Each of the 15 crystals of four elements in the table was calculated with PET-OMat-S in UPET, and the columns give the resulting elastic constant C44, Debye temperature and mean nearest-neighbour distance.

\begin{tabular}{lrrr}
\hline
crystal & C44 (GPa) & elastic Debye temperature (K) & mean nearest-neighbour distance (Å) \\
\hline
NaAl2AgTe4 (I-4) & 13 & 147.3 & 2.724 \\
MgTi4CoO8 (F-43m) & 68 & 558.6 & 2.001 \\
HfTiNb2C4 (R3m) & 186 & 657.4 & 2.238 \\
LaVSO2 (P4/mmm) & 24 & 420.8 & 2.259 \\
NaScInHg (P4/nmm) & 35 & 204.9 & 3.078 \\
TiNb3Al2Cu6 (P-3m1) & 33 & 291.9 & 2.630 \\
LaAl2FeO6 (Fm-3m) & 93 & 598.8 & 2.030 \\
Ti3TaNb4Ru8 (P4mm) & 76 & 369.7 & 2.687 \\
Ni2Cu3AgSn2 (R3m) & 17 & 194.4 & 2.607 \\
ScGaInN3 (P3m1) & 80 & 526.5 & 2.230 \\
YScGaAu (F-43m) & 12 & 165.2 & 3.041 \\
CsYHf2O6 (P4/mmm) & 60 & 445.3 & 2.214 \\
TaCrMo4N6 (P3m1) & 255 & 682.0 & 2.153 \\
Mn2GaAgSe4 (I-42m) & 21 & 203.3 & 2.506 \\
Zr2TiTaN4 (P4/mmm) & 95 & 572.4 & 2.238 \\
\hline
\end{tabular}

The Debye temperature generally follows the elastic constant C44: a higher elastic constant C44 mostly comes with a higher Debye temperature. Compare NaScInHg and LaVSO2: the elastic constant C44 is 35 GPa for NaScInHg and 24 GPa for LaVSO2, yet the Debye temperature of NaScInHg, 204.9 K, is lower than that of LaVSO2, 420.8 K.

The Debye temperature ranges from 147.3 K for NaAl2AgTe4 to 682.0 K for TaCrMo4N6. The mean Debye temperature is 181.7 K among the 3 crystals that contain silver and 457.8 K among the others.